This table gives the density, lattice parameter b and lattice parameter c of 9 crystals of space group Cmm2 that contain selenium. The figures were calculated, using MACE-MPA-0 within MACE. Unlike the other columns, the mean atomic mass is fixed by the formula and was not computed.

\begin{tabular}{lrrrr}
\hline
crystal & density (g/cm³) & mean atomic mass (u) & b (Å) & c (Å) \\
\hline
NbCu3Se2S2 & 4.68 & 63.20 & 8.135 & 5.6405 \\
TaCu3Se2S2 & 5.47 & 74.21 & 8.120 & 5.6453 \\
MgZn3Se2S2 & 4.04 & 55.31 & 8.014 & 5.6757 \\
Zn3CdSe2S2 & 4.71 & 66.33 & 8.104 & 5.7389 \\
Zn2CdHgTe2Se2 & 5.92 & 107.11 & 8.781 & 6.2800 \\
CdHg3Te2Se2 & 6.90 & 140.92 & 9.174 & 6.4557 \\
Rb2K2SeS4 & 2.47 & 50.70 & 9.613 & 6.7720 \\
Hf2TiNbSe8 & 6.21 & 94.13 & 9.143 & 7.3230 \\
SiGeSn2Se8 & 5.21 & 80.83 & 8.816 & 7.9724 \\
\hline
\end{tabular}

The lattice parameter b and the lattice parameter c tend to rise together: a larger lattice parameter b mostly goes with a larger lattice parameter c. One case running against this is NbCu3Se2S2, whose lattice parameter b (8.135 Å) exceeds that of MgZn3Se2S2 (8.014 Å) while its lattice parameter c (5.6405 Å) is smaller than that of MgZn3Se2S2 (5.6757 Å). The largest lattice parameter b in the table belongs to Rb2K2SeS4, at 9.613 Å, and the smallest to MgZn3Se2S2, at 8.014 Å. Of the crystals in the table, 5 contain sulfur. Their lattice parameter b averages 8.397 Å, against 8.979 Å for the others.

Some of these crystals exist only on paper, and calculations of this kind do not show whether all of them can be made.